We report calculated electron affinity and band gap for 17 films with (110) faces. Calculations used HSE06@PBE in GPAW. The calculations used structures relaxed at the PBEsol level.

| crystal | crystal structure | film | electron affinity (eV) | band gap (eV) |
|---|---|---|---|---|
| GaN(110) | zinc blende | 4.9 Å | 4.0 | 2.422 |
| ZnO(110) | zinc blende | 8.1 Å | 4.6 | 2.883 |
| MgSiN2(110) | I-42d | 14.7 Å | 2.2 | 4.061 |
| TlBr(110) | rock salt | 13.9 Å | 2.7 | 3.055 |
| Rb4HCl3(110) | P4/mmm | 9.7 Å | 0.8 | 3.789 |
| MgSiP2(110) | I-42d | 16.2 Å | 4.0 | 1.907 |
| Si2N2O(110) | Cmc2_1 | 18.8 Å | 2.4 | 5.294 |
| SiGe2Sn(110) | I-42d | 8.2 Å, H-capped | 3.2 | 1.701 |
| Hg5Te3S2(110) | – | 12 Å, S at the surface | 5.1 | 0.482 |
| Mg3Zn2O5(110) | – | 7 Å, Zn at the surface | 4.4 | 2.649 |
| RbH(110) | rock salt | 10.5 Å | 0.8 | 3.085 |
| Cd5S3O2(110) | – | 10 Å, O at the surface | 4.5 | 1.643 |
| K2Tl3I5(110) | – | 15 Å, K at the surface | 2.9 | 2.399 |
| LiZnN(110) | half-Heusler | 10.3 Å | 2.9 | 1.687 |
| CdSe(110) | zinc blende | 8.6 Å | 4.1 | 2.155 |
| LiAlF4(110) | P-43m | 11.7 Å | 2.7 | 8.847 |
| KCl(110) | – | 9 Å, K at the surface | 1.2 | 5.689 |

Crystals with a larger electron affinity tend to have a smaller band gap. ZnO(110) deviates from this trend: its electron affinity (4.6 eV) exceeds that of LiZnN(110) (2.9 eV), yet its band gap (2.883 eV) is larger than that of LiZnN(110) (1.687 eV).